Calculated volume per atom and density of crystals that contain zinc

Using UPET 0.3.1, the volume per atom and density of 13 crystals that contain zinc were calculated with PET-OMat-S. The results are tabulated below. The mean atomic mass was obtained from the formula, not from the calculations.

| crystal | volume per atom (Å³) | mean atomic mass (u) | density (g/cm³) |
|---|---|---|---|
| ZnCd (Fd-3m) | 19.5 | 88.9 | 7.568 |
| ZnWO4 (P2/c) | 11.6 | 52.2 | 7.497 |
| La2ZnPd (P4/mmm) | 25.9 | 112.4 | 7.207 |
| ZnSnO3 (R-3) | 11.9 | 46.4 | 6.463 |
| ZnCdO2 (P-6m2) | 14.2 | 52.4 | 6.133 |
| Ca2ZnBi2 (Ibam) | 30.7 | 112.7 | 6.095 |
| Zn3CdO4 (Cm) | 13.5 | 46.6 | 5.739 |
| MgZn2CdO4 (Pm) | 13.4 | 41.4 | 5.126 |
| Zn4Te2SeS (Amm2) | 25.6 | 78.5 | 5.089 |
| MgZn3Te4 (P3m1) | 30.8 | 91.4 | 4.927 |
| Mg2ZnAs2 (P3m1) | 20.6 | 52.8 | 4.263 |
| ZnAl4Cu (I422) | 15.6 | 39.5 | 4.215 |
| MnZnSO (P3m1) | 17.2 | 42.1 | 4.073 |

Crystals with a higher mean atomic mass mostly have a larger volume per atom as well. Not all crystals follow this pattern. For ZnWO4, the mean atomic mass is 52.2 u and thus higher than the 39.5 u of ZnAl4Cu, while the volume per atom of ZnWO4 (11.6 Å³) is smaller than that of ZnAl4Cu (15.6 Å³). Although the mean atomic mass is almost equal for ZnWO4 (52.2 u) and Mg2ZnAs2 (52.8 u), the volume per atom differs clearly, at 11.6 Å³ against 20.6 Å³.